**A table of maximum atomic spin moment, maximum gap near the Fermi level and defect formation energy for point defects in crystals that contain tantalum**

What follows is a table of 7 point defects in crystals that contain tantalum with their maximum atomic spin moment, maximum gap near the Fermi level and defect formation energy, each value calculated with PBEsol in Quantum ESPRESSO.

| crystal | crystal structure | defect | max. spin moment of an atom (μB) | max. gap near the Fermi level (eV) | defect formation energy (eV) |
|---|---|---|---|---|---|
| NaLiTa2O6 | R3 | Ta vacancy (site 1 of 2), cell of 39 atoms | 0.26 | 1.02 | 17.6 |
| YScTa2O8 | P2 | Ta vacancy (site 2 of 2), cell of 23 atoms | 1.14 | 2.85 | 17.7 |
| YTaO4 | P2/c | Ta vacancy, cell of 23 atoms | 0.79 | 2.82 | 17.6 |
| LiTaO3 | R-3 | Ta interstitial, cell of 41 atoms | 0.07 | 2.32 | 3.5 |
| Na2TaNbO6 | R-3 | Na-on-Ta antisite, cell of 40 atoms | 0.37 | 2.10 | 14.3 |
| LaYTa2O8 | C2 | Ta vacancy (site 2 of 2), cell of 23 atoms | 0.27 | 2.93 | 13.3 |
| Rb2KTaO8 | I-42m | Rb vacancy, cell of 23 atoms | 0.08 | 3.31 | 4.0 |

The defect formation energy follows the maximum atomic spin moment fairly well, in the sense that crystals whose maximum atomic spin moment is larger mostly have a higher defect formation energy too. Not every pair fits, though. The Na-on-Ta antisite in Na2TaNbO6 has a maximum atomic spin moment of 0.37 μB and the Ta vacancy in NaLiTa2O6 one of 0.26 μB, so the Na-on-Ta antisite in Na2TaNbO6 is the one with the larger maximum atomic spin moment, and still its defect formation energy of 14.3 eV is lower than the 17.6 eV of the Ta vacancy in NaLiTa2O6. Of all the crystals in the table, the Ta vacancy in YScTa2O8 has the highest defect formation energy, at 17.7 eV, while the Ta interstitial in LiTaO3 has the lowest, at 3.5 eV. The 3 crystals that contain yttrium have a mean defect formation energy of 16.2 eV, while the others average 9.9 eV.